**Grüneisen parameter, density and heat capacity at 300 K for a set of crystals of space group R-3**

Listed below are the Grüneisen parameter, density and heat capacity at 300 K of 8 crystals of space group R-3, as calculated in VASP with PBEsol.

```
crystal	Grüneisen parameter at 300 K	density (g/cm³)	isobaric heat capacity at 300 K (J/(K·mol of atoms))
CaZnC2O6	1.04	3.50	16.1
MgTiO3	1.39	3.91	18.6
CaSnB2O6	0.79	4.16	16.1
MgPdF6	0.72	4.21	20.4
CdTiO3	1.42	5.87	19.9
ZnGeO3	1.47	6.21	18.9
PdPt2Te6	1.18	9.64	24.8
PdPt3As8	1.52	10.00	23.4
```

Among these crystals, the density is highest for PdPt3As8 (10.00 g/cm³) and lowest for CaZnC2O6 (3.50 g/cm³). Crystals with a higher heat capacity at 300 K tend to have a higher density as well, although the relation is not strict. MgPdF6 departs from this tendency: its heat capacity at 300 K is higher than that of ZnGeO3 (20.4 J/(K·mol of atoms) against 18.9 J/(K·mol of atoms)), yet its density is lower (4.21 g/cm³ against 6.21 g/cm³).